**Computed band gap, density and lattice parameter c of crystals of space group C2 that contain oxygen**

The table lists the band gap, density and lattice parameter c of 9 crystals of space group C2 that contain oxygen, which we calculate with vdW-DF-C09 in SIESTA 5.4.2.

| crystal | band gap (eV) | density (g/cm³) | c (Å) |
|---|---|---|---|
| LiAlAs2O7 | 2.86 | 4.05 | 4.6659 |
| LiGaAs2O7 | 2.41 | 4.42 | 4.7384 |
| LiFeAs2O7 | 0.46 | 4.16 | 4.7702 |
| LiScAs2O7 | 3.24 | 3.79 | 4.8600 |
| CdGe2SnO7 | 1.55 | 5.63 | 4.9003 |
| MgGe2SnO7 | 2.20 | 4.83 | 4.9334 |
| ZnGe2SnO7 | 1.82 | 5.35 | 4.9576 |
| Si2CO6 | 6.11 | 3.05 | 5.0507 |
| TiGe4SnO12 | 2.63 | 4.53 | 5.5774 |

Among the crystals, CdGe2SnO7 reaches the highest density with 5.63 g/cm³, while Si2CO6 shows the lowest density with 3.05 g/cm³. Crystals with a larger band gap mostly have a lower density. A comparison of MgGe2SnO7 and LiFeAs2O7 runs against this tendency. MgGe2SnO7 has the larger band gap of the two (2.20 eV against 0.46 eV), while its density (4.83 g/cm³) is higher than that of LiFeAs2O7 (4.16 g/cm³). The mean density is 5.08 g/cm³ among the 4 crystals that contain germanium and 3.89 g/cm³ among the others.